The following table presents calculated values of the mean nearest-neighbour distance, effective hole mass and band gap for 15 crystals that contain caesium. The calculations were performed in GPAW with PBE. The mean atomic mass listed in the table is not a result of the calculations but follows directly from the chemical formula.

```
crystal      structure  mean nearest-neighbour distance (Å)  mean atomic mass (u)  hole mass (mₑ)  band gap (eV)
CsLi2AuS2         C2/m                                2.534                 67.98           1.631            2.6
Cs2S3           Cmc2_1                                2.647                 72.40           3.962            1.3
Cs4NbGaBr12       R-3m                                2.808                 91.84           2.420            0.4
Cs2Ga2Te3S          P1                                2.825                102.52           1.325            1.7
CsRbGe2Br6      P4/mmm                                3.024                 84.31           0.076            0.7
Cs2SnPbCl6      P4/mmm                                3.057                 80.44           0.158            1.4
Cs3BiSbBr9        P3m1                                3.062                103.47           1.437            2.3
CsTlBrCl          P4mm                                3.210                113.16           0.595            2.9
CsRbCdSnI6        P2/m                                3.224                121.09           0.322            0.8
Cs2CdSnI6         P4/m                                3.243                125.83           0.312            0.7
Cs2GePbI6         P4/m                                3.249                130.71           0.157            1.0
Cs2GePbI6       P4/mmm                                3.307                130.71           0.114            0.8
Cs4Ag2BiSb        Amm2                                3.348                134.76           1.445            0.9
Cs2RbSn3I9       P-3m1                                3.392                123.30           0.046            0.4
Cs3ICl2          P-6m2                                3.624                 99.42           2.232            3.7
```

The mean nearest-neighbour distance ranges from 2.534 Å for CsLi2AuS2 to 3.624 Å for Cs3ICl2. As a general tendency, rather than a rule, the crystals with a higher mean atomic mass are also those with a larger mean nearest-neighbour distance.

The tendency does not hold for Cs2CdSnI6 and Cs3ICl2. The mean atomic mass is 125.83 u for Cs2CdSnI6 and 99.42 u for Cs3ICl2, but the mean nearest-neighbour distance of Cs2CdSnI6, 3.243 Å, is smaller than the 3.624 Å of Cs3ICl2. Another case of this kind concerns Cs2GePbI6 (P4/m) and Cs2RbSn3I9. Of the two, Cs2GePbI6 (P4/m) has the higher mean atomic mass, 130.71 u as opposed to 123.30 u, whereas its mean nearest-neighbour distance is smaller: 3.249 Å against 3.392 Å for Cs2RbSn3I9. The band gaps reported here were obtained with PBE, which usually underestimates them relative to measurement. These results do not indicate whether all of the crystals can be made. Some of them remain purely theoretical.